Minimum direct gap, effective electron mass and volume per atom for a set of crystals that contain boron

Here we give the minimum direct gap, effective electron mass and volume per atom of 14 crystals that contain boron. The values come from PBEsol calculations in VASP.

```
crystal	structure	minimum direct gap (eV)	electron mass (mₑ)	volume per atom (Å³)
B5P3N2	Imm2	0.5	0.328	9.099
B2SeC	I-42d	0.6	0.318	9.734
AlGa2BP4	P3m1	0.6	0.234	17.995
Al2BAsP2	I-4m2	0.7	0.309	17.977
Ga2InBN4	Pm	1.3	0.191	10.815
LiAgB2Te4	I-4	1.3	0.731	23.119
AlBP2	R3m	1.5	0.324	15.835
Al3In2B3N8	Pm	1.9	0.322	9.646
LaBN2	P-1	2.2	1.502	12.396
GaB4N5	R3m	2.8	0.479	6.873
AlGaB2N4	R3m	3.6	0.407	8.359
KMgBO3	P6_3/mmc	4.1	0.452	10.977
CaCdB4H16	Cmm2	4.8	1.017	9.990
B2O3	P3_121	6.6	1.617	9.115
```

The minimum direct gap is largest for B2O3 (6.6 eV) and smallest for B5P3N2 (0.5 eV). The table shows a trend. When the minimum direct gap is larger, the effective electron mass is mostly larger too.

Compare Ga2InBN4 and B5P3N2: minimum direct gap 1.3 eV and 0.5 eV, effective electron mass 0.191 mₑ and 0.328 mₑ. Here the crystal with the larger minimum direct gap has the smaller effective electron mass, against the trend. Split the table in two. The 4 crystals that contain phosphorus have a mean minimum direct gap of 0.8 eV. The remaining ones average 2.9 eV.